Crystals that contain bismuth: minimum direct gaps

Below are the minimum direct gaps of 10 crystals that contain bismuth. The values come from PBE+D3(BJ) calculations done in CP2K, not from measurement. All structures were first relaxed with PBEsol and then used as they were. Unlike the other columns, the mean atomic mass is simply worked out from the formula.

```json
[
  {"crystal": "BaNaBi", "structure": "P-62m", "minimum direct gap (eV)": 0.404, "mean atomic mass (u)": 123.10},
  {"crystal": "AgBi2S3Br", "structure": "P2_1/m", "minimum direct gap (eV)": 1.317, "mean atomic mass (u)": 100.27},
  {"crystal": "Bi2O3", "structure": "Pccn", "minimum direct gap (eV)": 2.188, "mean atomic mass (u)": 93.19},
  {"crystal": "Al2Ga2Bi2Se9", "structure": "Pbam", "minimum direct gap (eV)": 0.514, "mean atomic mass (u)": 88.14},
  {"crystal": "Ba3Na3BiP2", "structure": "P-6", "minimum direct gap (eV)": 0.498, "mean atomic mass (u)": 83.54},
  {"crystal": "BiSbO4", "structure": "P2_1/c", "minimum direct gap (eV)": 1.460, "mean atomic mass (u)": 65.79},
  {"crystal": "Al2Ga2Bi2S9", "structure": "Pbam", "minimum direct gap (eV)": 1.267, "mean atomic mass (u)": 59.99},
  {"crystal": "AlBiO3", "structure": "R-3", "minimum direct gap (eV)": 3.279, "mean atomic mass (u)": 56.79},
  {"crystal": "Al2Ga2Bi2O9", "structure": "Pbam", "minimum direct gap (eV)": 2.639, "mean atomic mass (u)": 50.36},
  {"crystal": "Li5BiO", "structure": "F-43m", "minimum direct gap (eV)": 0.200, "mean atomic mass (u)": 37.10}
]
```

Of all entries, AlBiO3 has the largest minimum direct gap (3.279 eV), while Li5BiO has the smallest (0.200 eV). In this table, the mean atomic mass and the minimum direct gap show no clear relation. The mean minimum direct gap is 1.953 eV among the 5 crystals that contain oxygen and 0.800 eV among all others. Down one group (Al2Ga2Bi2O9 2.639 eV, Al2Ga2Bi2S9 1.267 eV, Al2Ga2Bi2Se9 0.514 eV), the minimum direct gap decreases without exception.